We calculated the mean nearest-neighbour distance and density of 13 crystals of two elements with LDA, using VASP 6.6.1, and collected the results in this table. The mean atomic mass isn't a calculated result. It follows directly from the formula.

| crystal | structure | mean nearest-neighbour distance (Å) | density (g/cm³) | mean atomic mass (u) |
|---|---|---|---|---|
| BN | NiAs type | 1.74 | 3.92 | 12.4 |
| Be2Si | antifluorite | 2.26 | 2.15 | 15.4 |
| GeP | R-3m | 2.34 | 4.15 | 51.8 |
| K2Se | P6_3/mmc | 3.22 | 3.03 | 52.4 |
| Mg5Pb | R32 | 3.15 | 4.04 | 54.8 |
| Si3Ge5 | Amm2 | 2.39 | 4.09 | 55.9 |
| Ta2O5 | Pbam | 1.86 | 6.29 | 63.1 |
| Zr2S | P6_3/mmc | 2.60 | 6.12 | 71.5 |
| SiSn | P2_1 | 2.54 | 5.36 | 73.4 |
| Cu3Sn | P6_3/mmc | 2.57 | 9.57 | 77.3 |
| Nb3Br8 | R-3m | 2.60 | 5.73 | 83.5 |
| Ge5Sn3 | P-43m | 2.54 | 5.58 | 89.9 |
| TaMo | CsCl type | 2.75 | 14.31 | 138.4 |

Crystals with a higher mean atomic mass tend to have a higher density as well. Ge5Sn3 doesn't follow this tendency: its mean atomic mass is higher than that of Ta2O5 (89.9 u against 63.1 u), yet its density is lower (5.58 g/cm³ against 6.29 g/cm³). Even with heavier atoms, Ge5Sn3 ends up less dense than Ta2O5. Each atom of Ge5Sn3 takes up 26.748 Å³, while each atom of Ta2O5 takes up 16.663 Å³. Density is mean atomic mass divided by volume per atom, and the gap in volume is the larger effect. A further case is Mg5Pb compared with GeP. With 54.8 u against 51.8 u, the mean atomic mass of Mg5Pb is higher, yet its density is lower: 4.04 g/cm³ for Mg5Pb and 4.15 g/cm³ for GeP. TaMo comes out on top for density with 14.31 g/cm³, while Be2Si sits at the bottom with 2.15 g/cm³. Volumes from LDA tend to be a little smaller than measured ones, which makes the densities slightly too high.